Calculated minimum direct gap and mean nearest-neighbour distance of crystals that contain aluminium

Here we look at 17 crystals that contain aluminium. For each one, LAK calculations in VASP gave the minimum direct gap and mean nearest-neighbour distance shown in the table.

```json
[
  {"crystal": "Al2AsP", "structure": "R3m", "minimum direct gap (eV)": 3.0, "mean nearest-neighbour distance (Å)": 2.4071},
  {"crystal": "GaAlN2", "structure": "R-3m", "minimum direct gap (eV)": 3.8, "mean nearest-neighbour distance (Å)": 2.0579},
  {"crystal": "Al2InN3", "structure": "P3m1", "minimum direct gap (eV)": 1.8, "mean nearest-neighbour distance (Å)": 1.9255},
  {"crystal": "InAlN2", "structure": "P-6m2", "minimum direct gap (eV)": 2.0, "mean nearest-neighbour distance (Å)": 2.0712},
  {"crystal": "AlGaIn2As4", "structure": "P3m1", "minimum direct gap (eV)": 0.5, "mean nearest-neighbour distance (Å)": 2.5565},
  {"crystal": "InAlN2", "structure": "P4/mmm", "minimum direct gap (eV)": 3.0, "mean nearest-neighbour distance (Å)": 2.2146},
  {"crystal": "AlInAs2", "structure": "P-4m2", "minimum direct gap (eV)": 1.4, "mean nearest-neighbour distance (Å)": 2.5459},
  {"crystal": "Al5BP6", "structure": "P3m1", "minimum direct gap (eV)": 1.4, "mean nearest-neighbour distance (Å)": 2.2788},
  {"crystal": "AlB2PN2", "structure": "P3m1", "minimum direct gap (eV)": 2.0, "mean nearest-neighbour distance (Å)": 1.6610},
  {"crystal": "La2LuAlO6", "structure": "P4/mmm", "minimum direct gap (eV)": 1.8, "mean nearest-neighbour distance (Å)": 2.1178},
  {"crystal": "YAlIn2N4", "structure": "Cm", "minimum direct gap (eV)": 1.6, "mean nearest-neighbour distance (Å)": 2.0478},
  {"crystal": "AlBAsN", "structure": "P3m1", "minimum direct gap (eV)": 1.0, "mean nearest-neighbour distance (Å)": 1.8081},
  {"crystal": "AlBAsN", "structure": "R3m", "minimum direct gap (eV)": 1.4, "mean nearest-neighbour distance (Å)": 1.8076},
  {"crystal": "AlIn3N4", "structure": "Pm", "minimum direct gap (eV)": 1.0, "mean nearest-neighbour distance (Å)": 2.0376},
  {"crystal": "Al2GaInN4", "structure": "Cm", "minimum direct gap (eV)": 2.4, "mean nearest-neighbour distance (Å)": 1.9355},
  {"crystal": "BaZrAl2O6", "structure": "P4/mmm", "minimum direct gap (eV)": 2.6, "mean nearest-neighbour distance (Å)": 2.0117},
  {"crystal": "ScAlN2", "structure": "R3m", "minimum direct gap (eV)": 3.7, "mean nearest-neighbour distance (Å)": 1.9562}
]
```

There is no clear tendency between mean nearest-neighbour distance and minimum direct gap among these crystals. A similar mean nearest-neighbour distance does not mean a similar minimum direct gap. AlIn3N4 and BaZrAl2O6 have a mean nearest-neighbour distance of 2.0376 Å and 2.0117 Å, but a minimum direct gap of 1.0 eV and 2.6 eV. The minimum direct gap ranges from 0.5 eV for AlGaIn2As4 up to 3.8 eV for GaAlN2.